# Calculated ionisation energy, band gap, electron affinity and mean nearest-neighbour distance for films that contain sulfur

Below are 11 films that contain sulfur. For each, ionisation energy, band gap, electron affinity and mean nearest-neighbour distance were computed with PBEsol in GPAW 26.7.0.

```
crystal         crystal structure                    film  ionisation energy (eV)  band gap (eV)  electron affinity (eV)  mean nearest-neighbour distance (Å)
Al2S3(0001)                  R-3c                   5.4 Å                   5.959          1.972                   3.986                               2.2391
AgBi2S3Cl(010)             P2_1/m                   4.0 Å                   5.430          1.501                   3.929                               2.4667
Ag2S(100)                    Cmcm                   7.0 Å                   5.013          0.696                   4.318                               2.4087
SnPbTeS(11-20)                R3m                   8.6 Å                   4.534          0.802                   3.732                               2.7441
PbS(110)                rock salt                  12.5 Å                   4.510          0.952                   3.558                               2.7452
Zn3HgS4(010)                   Cm                   7.7 Å                   6.051          1.997                   4.054                               2.2961
SnS2(110)                   I-42d                   9.7 Å                   6.459          1.479                   4.980                               2.3543
SiS2(110)                   I-42d                  13.3 Å                   6.732          2.371                   4.361                               2.1039
CuAgS(100)                   Cmcm                   5.8 Å                   5.450          1.617                   3.833                               2.2610
ZnS(110)                        –  10 Å, S at the surface                   6.025          2.382                   3.642                               2.2778
ScAgS2(11-20)                 R3m                   7.4 Å                   5.665          1.621                   4.044                               2.4302
```

Where the ionisation energy is higher, the mean nearest-neighbour distance is mostly smaller. SnS2(110) breaks the tendency. With 6.459 eV, its ionisation energy is higher than the 5.959 eV of Al2S3(0001). Its mean nearest-neighbour distance of 2.3543 Å is larger than the 2.2391 Å of Al2S3(0001). Zn3HgS4(010) and CuAgS(100) likewise go against the tendency. With 6.051 eV, Zn3HgS4(010) has the higher ionisation energy of the two. CuAgS(100) has 5.450 eV. Yet the mean nearest-neighbour distance of Zn3HgS4(010), 2.2961 Å, is larger than that of CuAgS(100), 2.2610 Å. The mean nearest-neighbour distance ranges from 2.1039 Å for SiS2(110) to 2.7452 Å for PbS(110).